We calculated the gap between filled and empty levels and substitution energy of 12 iron-doped crystals with PBE in VASP, and the table collects the results.

| crystal | crystal structure | defect | gap between filled and empty levels (eV) | substitution energy (eV) |
|---|---|---|---|---|
| Pt4Se7S | – | Fe-doped, sheet, cell of 24 atoms | 0.2 | 0.88 |
| SrTiO3 | P4mm | Fe-doped, cell of 30 atoms | 0.0 | 6.32 |
| MnF2 | P4_2/mnm | Fe-doped, cell of 24 atoms | 0.4 | 1.39 |
| MgZn3O4 | Amm2 | Fe-doped, cell of 32 atoms | 0.0 | 1.24 |
| GaF3 | R-3c | Fe-doped, cell of 32 atoms | 1.8 | 1.77 |
| MnSe | R-3m | Fe-doped, cell of 28 atoms | 0.0 | 1.04 |
| VCoSi | half-Heusler | Fe-doped, cell of 48 atoms | 0.0 | 0.80 |
| MgO | rock salt | Fe-doped, cell of 54 atoms | 0.0 | 4.20 |
| ZrMnO3 | R3c | Fe-doped, cell of 40 atoms | 0.4 | 1.17 |
| MgZnSe2 | P-4m2 | Fe-doped, cell of 32 atoms | 0.2 | 2.57 |
| MnSiO4 | Cmmm | Fe-doped, cell of 36 atoms | 0.2 | 1.65 |
| GeSnSe4 | I-4 | Fe-doped, cell of 30 atoms | 0.2 | 1.30 |

The substitution energy ranges from 0.80 eV for Fe-doped VCoSi to 6.32 eV for Fe-doped SrTiO3. Knowing the gap between filled and empty levels of a crystal in this table says little about its substitution energy. The 5 crystals that contain oxygen have a mean substitution energy of 2.92 eV, the others one of 1.39 eV.